Calculations with PBE in SIESTA give the minimum direct gap and volume per atom of the 9 crystals of space group F-43m listed in the table below. Unlike the other columns, the mean atomic mass is not calculated but follows from the formula alone.

| crystal | minimum direct gap (eV) | volume per atom (Å³) | mean atomic mass (u) |
|---|---|---|---|
| MgZnAl4O8 | 4.38 | 9.82 | 23.26 |
| NaLiSiH6 | 1.79 | 10.04 | 7.12 |
| BaCdFeH6 | 1.55 | 11.17 | 34.63 |
| SiCO4 | 5.85 | 13.78 | 17.35 |
| CaTaNbO6 | 1.63 | 13.84 | 45.55 |
| TlClO4 | 4.50 | 19.56 | 50.64 |
| SiGeO4 | 3.66 | 19.70 | 27.45 |
| HfTiO4 | 3.97 | 27.43 | 48.39 |
| CsKTeCl6 | 2.68 | 32.65 | 56.92 |

The largest volume per atom in the table belongs to CsKTeCl6 (32.65 Å³), the smallest to MgZnAl4O8 (9.82 Å³). The mean atomic mass tends to follow the volume per atom. Crystals whose volume per atom is larger mostly show a higher mean atomic mass, though not in every case. One departure from the rule is found in SiGeO4, whose volume per atom of 19.70 Å³ is larger than the 13.84 Å³ of CaTaNbO6, while its mean atomic mass of 27.45 u is lower than the 45.55 u of CaTaNbO6. A similar volume per atom does not mean a similar mean atomic mass, as SiCO4 and CaTaNbO6 show. Their volume per atom is 13.78 Å³ and 13.84 Å³, their mean atomic mass 17.35 u and 45.55 u.